Below are 8 crystals of space group Imm2. Their formation energy, density and band gap come from calculations with PBEsol in VASP.

```
crystal     formation energy (eV/atom)  density (g/cm³)  band gap (eV)
CoNiCu                            0.09              9.4            0.0
Hg5Te4S                          -0.14              7.9            0.0
Cu2GeSe3                         -0.23              5.7            0.0
Ga3In2As5                        -0.25              5.4            0.0
Zn3Pb2SeS4                       -0.53              5.5            0.3
Mg4H3F5                          -2.29              2.5            5.0
HfTiGeO6                         -2.51              7.6            0.4
LuYAl2O6                         -3.41              6.9            4.5
```

Crystals with a larger band gap mostly have a lower formation energy. This is a trend, not a strict rule. The trend does not hold for Mg4H3F5 and HfTiGeO6. Mg4H3F5 has a band gap of 5.0 eV and HfTiGeO6 one of 0.4 eV. Still, the formation energy of Mg4H3F5 is higher: -2.29 eV/atom against -2.51 eV/atom.